**Crystals of space group I4_1/amd: minimum direct gap, volume per atom and density**

Below you'll find minimum direct gap, volume per atom and density of 9 crystals of space group I4_1/amd, as calculated with PBE+D3(BJ) in VASP. Mean atomic mass in the table comes from the formula, not from the calculations.

| crystal | mean atomic mass (u) | minimum direct gap (eV) | volume per atom (Å³) | density (g/cm³) |
|---|---|---|---|---|
| AuBr | 138.4 | 1.753 | 27.987 | 8.214 |
| CuBr | 71.7 | 1.638 | 23.811 | 5.002 |
| ZrS2 | 51.8 | 0.533 | 22.805 | 3.771 |
| NaBiS2 | 74.0 | 0.950 | 22.730 | 5.408 |
| CuCl | 49.5 | 1.448 | 20.196 | 4.070 |
| CaZnO2 | 34.4 | 2.960 | 11.868 | 4.808 |
| MgZnO2 | 30.4 | 3.053 | 9.623 | 5.250 |
| SiO2 | 20.0 | 6.722 | 8.676 | 3.833 |
| H2O | 6.0 | 5.636 | 6.227 | 1.601 |

There is a tendency for mean atomic mass and minimum direct gap to move in opposite directions: where the mean atomic mass is higher, the minimum direct gap is usually smaller. Against the tendency, AuBr and ZrS2 stand the other way round in minimum direct gap: AuBr has the higher mean atomic mass (138.4 u vs. 51.8 u), but a minimum direct gap of 1.753 eV, which is larger than 0.533 eV.